Calculated with TASK in GPAW 26.7.0: band gaps for 6 crystals of space group Cm. Geometries come from an earlier relaxation with r2SCAN+rVV10. The mean atomic mass column comes from the formula, not from the calculations.

| crystal | mean atomic mass (u) | band gap (eV) |
|---|---|---|
| Ge7SnSe8 | 78.68 | 1.4 |
| W3Te5Se | 140.94 | 1.3 |
| W3Te5O | 133.95 | 1.1 |
| Sn3Sb6Te11Se | 122.35 | 0.6 |
| GeBiSbTe4 | 130.54 | 0.5 |
| W3Te5S | 135.73 | 1.2 |

No clear relation between band gap and mean atomic mass shows in this table. Crystals that contain tungsten (3 of them) average 1.2 eV in band gap. The others average 0.8 eV. The largest band gap belongs to Ge7SnSe8 (1.4 eV), the smallest band gap to GeBiSbTe4 (0.5 eV).